## Debye temperature and bulk modulus of crystals that contain silicon

The table lists 9 crystals that contain silicon with their Debye temperature and bulk modulus. Every value comes from my PET-OMat-S+D3(BJ) calculations in UPET.

| crystal | elastic Debye temperature (K) | bulk modulus (GPa) |
|---|---|---|
| WMoSi4 (P2) | 588 | 225.6 |
| SrCa2MgSi2 (Pmc2_1) | 351 | 38.5 |
| CdCu2SiTe4 (Aem2) | 205 | 53.9 |
| Mg4SiGeSn2N8 (P1) | 557 | 139.9 |
| Ti2NiPtSi2 (Pmc2_1) | 487 | 192.9 |
| Mg3SiSn2N6 (P31m) | 543 | 130.7 |
| Mg2SiSnN4 (Pc) | 576 | 141.9 |
| Zr3Si6Ge3N16 (P1) | 590 | 154.5 |
| CdCu2SiTe4 (Ama2) | 202 | 53.9 |

I see a general trend: a higher Debye temperature usually comes with a higher bulk modulus. I'd point out Mg4SiGeSn2N8 and Ti2NiPtSi2 as a counterexample. Mg4SiGeSn2N8 has a Debye temperature of 557 K and Ti2NiPtSi2 one of 487 K, while their bulk moduli are 139.9 GPa and 192.9 GPa, so the bulk modulus of Mg4SiGeSn2N8 is lower.

I get the highest Debye temperature for Zr3Si6Ge3N16 (590 K) and the lowest Debye temperature for CdCu2SiTe4 (Ama2) (202 K). For the 4 crystals that contain nitrogen I get a mean Debye temperature of 566 K, against 367 K for all the others.